## Calculated maximum shift of a host atom, outward shift of the neighbours and maximum gap near the Fermi level for point defects in crystals that contain gallium

Calculations with r2SCAN+D3(BJ) in VASP 6.6.1 provide the maximum shift of a host atom, outward shift of the neighbours and maximum gap near the Fermi level of 9 point defects in crystals that contain gallium, which are given in the table below.

| crystal | crystal structure | defect | max. shift of a host atom (Å) | mean outward shift of neighbours (Å) | max. gap near the Fermi level (eV) |
|---|---|---|---|---|---|
| Ga2In2Se3S | P3m1 | Se-on-S antisite, cell of 32 atoms | 0.032 | 0.028 | 1.1 |
| Ga2TeSe | P6_3mc | Se-on-Te antisite, cell of 32 atoms | 0.057 | -0.057 | 0.9 |
| Ga3InTe2S2 | P3m1 | S-on-Te antisite (site 1 of 2), cell of 32 atoms | 0.109 | -0.107 | 0.4 |
| Ga3InS4 | P3m1 | S vacancy (site 4 of 4), cell of 31 atoms | 0.139 | -0.138 | 0.6 |
| GaInS2 | P6_3mc | In-on-Ga antisite, cell of 32 atoms | 0.202 | 0.138 | 1.5 |
| GaInSe2 | P3m1 | Se vacancy (site 1 of 6), cell of 35 atoms | 0.290 | -0.290 | 0.5 |
| Ga2SeS | R3m | Se-on-Ga antisite (next to 1 Ga and 3 Se), cell of 28 atoms | 0.466 | 0.187 | 0.6 |
| NbGaSe2S2 | Pm | Ga vacancy, cell of 23 atoms | 0.627 | -0.172 | 0.3 |
| Ga8Te4Se3S | P3m1 | Se vacancy (site 1 of 3), cell of 47 atoms | 0.706 | -0.092 | 0.5 |

As the outward shift of the neighbours increases, the maximum gap near the Fermi level mostly increases too. Not every pair follows this pattern. For the Se-on-Ga antisite in Ga2SeS the outward shift of the neighbours is 0.187 Å and for the Se-on-S antisite in Ga2In2Se3S it is 0.028 Å, so the Se-on-Ga antisite in Ga2SeS has the larger outward shift of the neighbours, yet the maximum gap near the Fermi level of the Se-on-Ga antisite in Ga2SeS, 0.6 eV, is smaller than the 1.1 eV of the Se-on-S antisite in Ga2In2Se3S. Of the crystals listed, the Se-on-Ga antisite in Ga2SeS has the largest outward shift of the neighbours, 0.187 Å, and the Se vacancy in GaInSe2 the smallest, -0.290 Å.